This table holds the Debye temperature, mean nearest-neighbour distance and bulk modulus of 14 crystals of three elements, calculated with PBEsol+D3 in GPAW.

| crystal | elastic Debye temperature (K) | mean nearest-neighbour distance (Å) | bulk modulus (GPa) |
|---|---|---|---|
| GaB3N4 (P-43m) | 1206.8 | 1.651 | 324.2 |
| SiGeC6 (P-4m2) | 1222.2 | 1.696 | 283.5 |
| Ga3InP4 (P-43m) | 380.2 | 2.390 | 84.5 |
| Ga2AsP (P-4m2) | 370.2 | 2.392 | 81.9 |
| GaIn3P4 (P-43m) | 315.8 | 2.438 | 74.6 |
| Zn3Te2Se (I-4m2) | 236.6 | 2.520 | 59.4 |
| CsZnCl3 (cubic perovskite) | 273.3 | 2.674 | 44.4 |
| Cd3Te2Se (I-4m2) | 162.5 | 2.695 | 49.8 |
| In2BiAs (P-4m2) | 169.3 | 2.705 | 48.1 |
| CsGeBr3 (cubic perovskite) | 202.7 | 2.947 | 30.5 |
| CsCdBr3 (cubic perovskite) | 188.9 | 2.952 | 34.2 |
| Ba4SeS3 (Pm-3m) | 243.0 | 3.184 | 45.6 |
| CsNa2Sb (Heusler) | 173.4 | 3.430 | 19.6 |
| CsNa2Bi (Heusler) | 151.0 | 3.489 | 17.4 |

Of all entries, SiGeC6 comes out with the highest Debye temperature (1222.2 K). The lowest Debye temperature is that of CsNa2Bi, at 151.0 K. On the whole, the mean nearest-neighbour distance is smaller where the Debye temperature is higher. An exception is Ba4SeS3: its Debye temperature is higher than that of Cd3Te2Se (243.0 K against 162.5 K), yet its mean nearest-neighbour distance is larger (3.184 Å against 2.695 Å).